Here we collect the Fermi velocity and density of states near the Fermi level of 13 crystals that contain carbon. The values come from calculations with WC, run in Elk. The crystal structures had been relaxed with PBEsol before these calculations. Unlike the other columns, the mean atomic mass is not computed. It is fixed by the formula.

```
crystal	structure	mean Fermi velocity (×10⁵ m/s)	mean atomic mass (u)	DOS within 0.2 eV of the Fermi level (states/eV per atom)
ZrTiC2	P4/mmm	4.826	40.78	0.16
NbVCN	R3m	4.670	42.47	0.42
NbC	rock salt	8.161	52.46	0.36
TaSiC2	P3m1	3.309	58.26	0.49
HfTiC2	P4/mmm	5.167	62.59	0.15
TaNbC2	R-3m	7.651	74.47	0.34
HfMoC2	R-3m	5.141	74.62	0.32
HfMoCO	P3m1	2.397	75.61	0.37
HfTaC2	P4/mmm	7.965	95.87	0.27
Hf2CO	R-3m	7.252	96.25	0.26
WC	wurtzite	3.651	97.93	0.24
Ta2C	CdI2 type	4.397	124.64	0.23
W2C	CdI2 type	6.900	126.56	0.47
```

The density of states near the Fermi level and the Fermi velocity show no clear relation in this table. The density of states near the Fermi level ranges from 0.15 states/eV per atom for HfTiC2 to 0.49 states/eV per atom for TaSiC2.